Results for crystals that contain tungsten: longitudinal speed of sound and Debye temperature

The following table lists 10 crystals that contain tungsten together with their longitudinal speed of sound and Debye temperature, values that were obtained from rev-vdW-DF2 calculations carried out in CP2K 2026.2. Whereas the other quantities were calculated, the mean atomic mass is obtained directly from the formula of each crystal.

| crystal | longitudinal speed of sound (km/s) | elastic Debye temperature (K) | mean atomic mass (u) |
|---|---|---|---|
| WO3 (ReO3 type) | 7.686 | 598.0 | 58.0 |
| WO3 (P4/nmm) | 6.636 | 518.1 | 58.0 |
| WN (wurtzite) | 5.390 | 342.3 | 98.9 |
| WC (wurtzite) | 5.254 | 323.9 | 97.9 |
| TaW2Mo (F-43m) | 5.165 | 360.5 | 161.1 |
| WAs2 (I4/mcm) | 4.829 | 332.3 | 111.2 |
| TaNbW2 (F-43m) | 4.706 | 290.8 | 160.4 |
| WSe2 (Pa-3) | 4.566 | 289.3 | 113.9 |
| TaW (CsCl type) | 4.484 | 280.1 | 182.4 |
| TaW (Cmmm) | 4.453 | 277.0 | 182.4 |

Within this set, WO3 (ReO3 type) has the highest Debye temperature, at 598.0 K, whereas TaW (Cmmm) has the lowest Debye temperature, at 277.0 K. Looking across the table, the Debye temperature is mostly higher where the longitudinal speed of sound is higher, even if this does not hold for every pair of crystals.

WN runs against this tendency: its longitudinal speed of sound of 5.390 km/s is higher than that of TaW2Mo (5.165 km/s), yet its Debye temperature, 342.3 K, is lower than the 360.5 K found for TaW2Mo. For the 4 crystals that contain tantalum, the Debye temperature averages 302.1 K, whereas for the remaining crystals it averages 400.6 K.